Mean nearest-neighbour distance, formation energy and band gap for a set of crystals that contain scandium

All mean nearest-neighbour distance, formation energy and band gap values in the following table come from PBE calculations in VASP. The table covers 12 crystals that contain scandium.

```
crystal              mean nearest-neighbour distance (Å)  formation energy (eV/atom)  band gap (eV)
Sc2Ge2O7 (C2/m)                                   1.8248                       −2.54           4.16
NaScNb2O6 (P4/mmm)                                2.1419                       −2.46           0.00
Sc3AlInN5 (Imm2)                                  2.1819                       −1.24           1.07
YSc4Ga2InN8 (C222)                                2.2221                       −1.03           1.15
Sc7GaN8 (P2/m)                                    2.2308                       −1.65           0.24
ScN (WC type)                                     2.2867                       −1.40           0.00
ScZn3C2 (P6/mmm)                                  2.3356                        0.69           0.00
ScSn3N4 (Pm-3m)                                   2.4029                        0.06           0.00
ScGaGeSe4 (I-4m2)                                 2.6925                       −0.70           0.00
ScGeSbSe4 (Cmme)                                  2.7722                       −0.64           0.00
ScAl2 (cubic Laves)                               2.8369                       −0.49           0.00
ScGaGeTe4 (I-4m2)                                 2.9165                       −0.42           0.00
```

No crystal in the table has a formation energy above that of ScZn3C2 (0.69 eV/atom) or below that of Sc2Ge2O7 (−2.54 eV/atom). I see a tendency for mean nearest-neighbour distance and formation energy to go up together, with some exceptions. There are exceptions, such as ScGeSbSe4 and ScZn3C2: ScGeSbSe4 has the larger mean nearest-neighbour distance (2.7722 Å against 2.3356 Å), yet its formation energy is lower (−0.64 eV/atom against 0.69 eV/atom).